# Comparing lattice parameter a, minimum optical phonon frequency and Debye temperature across crystals of space group P2 that contain oxygen

We calculated the lattice parameter a, minimum optical phonon frequency and Debye temperature of 14 crystals of space group P2 that contain oxygen with MACE-MPA-0. The calculations were run in MACE. The results are in the table.

| crystal | a (Å) | min. optical phonon at Γ (cm⁻¹) | elastic Debye temperature (K) |
|---|---|---|---|
| Ba2ZnHgO4 | 7.22 | 17.3 | 208.28 |
| ZrHf2NbO8 | 5.78 | 79.5 | 333.24 |
| Hf2TiNbO8 | 5.67 | 80.7 | 343.67 |
| MgTiTa2O8 | 4.71 | 82.6 | 487.58 |
| LuTa2AlO8 | 4.76 | 84.6 | 409.54 |
| LaYTa2O8 | 5.25 | 86.8 | 390.29 |
| MgZrTa2O8 | 4.86 | 88.7 | 445.27 |
| MgHfTa2O8 | 4.81 | 90.4 | 433.52 |
| GaCuW2O8 | 4.70 | 91.0 | 370.74 |
| LuScTa2O8 | 4.92 | 94.5 | 409.19 |
| Li6BiSbO8 | 5.25 | 98.5 | 471.26 |
| ZrHfSn2O8 | 4.94 | 107.8 | 451.27 |
| Sc2TaNbO8 | 4.84 | 109.3 | 494.79 |
| SiSn3O8 | 4.65 | 135.9 | 573.05 |

There is a trend in the table. Crystals with a higher minimum optical phonon frequency tend to have a higher Debye temperature. LuScTa2O8 does not fit the trend when compared with MgTiTa2O8. It has the higher minimum optical phonon frequency of the two (94.5 cm⁻¹ and 82.6 cm⁻¹). However, its Debye temperature is lower (409.19 K and 487.58 K). GaCuW2O8 and LuTa2AlO8 are also an exception. GaCuW2O8 has the higher minimum optical phonon frequency (91.0 cm⁻¹ against 84.6 cm⁻¹), but its Debye temperature is lower (370.74 K against 409.54 K).